For 7 crystals of space group P4/mmm, density and bulk modulus as calculated with AM05 using SIESTA 5.4.2.

```
crystal    density (g/cm³)  bulk modulus (GPa)
TaMoC2               11.85               354.4
LiInO                 5.65                73.0
HfSF2                 5.04               104.2
Y2PS                  4.71                96.7
LiInSe                4.35                26.0
LiInS                 3.87                31.7
CsMg4As2P             3.24                29.2
```

Density ranges from 3.24 g/cm³ for CsMg4As2P to 11.85 g/cm³ for TaMoC2. Mostly, a crystal with a higher density also has a higher bulk modulus. An exception is LiInO: its density is higher than that of HfSF2 (5.65 g/cm³ against 5.04 g/cm³), yet its bulk modulus is lower (73.0 GPa against 104.2 GPa).